The table lists the densities of states near the Fermi level of 10 crystals of four elements, calculated with r2SCAN+D4 in VASP 6.6.1. The calculations start from structures already relaxed with r2SCAN. The mean atomic mass is not a result of the calculations but follows from the formula.

```json
[
  {"crystal": "LaLuBiAs", "structure": "R3m", "mean atomic mass (u)": 149, "DOS within 0.2 eV of the Fermi level (states/eV per atom)": 0.13},
  {"crystal": "Cs2TlAuI6", "structure": "P4/mmm", "mean atomic mass (u)": 143, "DOS within 0.2 eV of the Fermi level (states/eV per atom)": 0.30},
  {"crystal": "ZnCdCu2O4", "structure": "Pm", "mean atomic mass (u)": 46, "DOS within 0.2 eV of the Fermi level (states/eV per atom)": 0.77},
  {"crystal": "InB2SbP2", "structure": "P3m1", "mean atomic mass (u)": 53, "DOS within 0.2 eV of the Fermi level (states/eV per atom)": 0.10},
  {"crystal": "KGaSeO", "structure": "Pmm2", "mean atomic mass (u)": 51, "DOS within 0.2 eV of the Fermi level (states/eV per atom)": 0.14},
  {"crystal": "Na2Mg3P2S", "structure": "P4/mmm", "mean atomic mass (u)": 27, "DOS within 0.2 eV of the Fermi level (states/eV per atom)": 0.17},
  {"crystal": "Cs2TeBrF6", "structure": "Fm-3m", "mean atomic mass (u)": 59, "DOS within 0.2 eV of the Fermi level (states/eV per atom)": 0.41},
  {"crystal": "GaIn2Te2Se", "structure": "Immm", "mean atomic mass (u)": 106, "DOS within 0.2 eV of the Fermi level (states/eV per atom)": 0.34},
  {"crystal": "KGaTeO", "structure": "Pmm2", "mean atomic mass (u)": 63, "DOS within 0.2 eV of the Fermi level (states/eV per atom)": 0.18},
  {"crystal": "Cs2SeBrF6", "structure": "Fm-3m", "mean atomic mass (u)": 54, "DOS within 0.2 eV of the Fermi level (states/eV per atom)": 0.39}
]
```

InB2SbP2 shows the lowest density of states near the Fermi level, 0.10 states/eV per atom, and ZnCdCu2O4 the highest, 0.77 states/eV per atom. The table reveals no clear link between the mean atomic mass and the density of states near the Fermi level. The mean atomic mass barely separates InB2SbP2 (53 u) from Cs2SeBrF6 (54 u), while the density of states near the Fermi level does: 0.10 states/eV per atom against 0.39 states/eV per atom. These results say nothing about whether every crystal here can actually be made. Some are known only from calculations.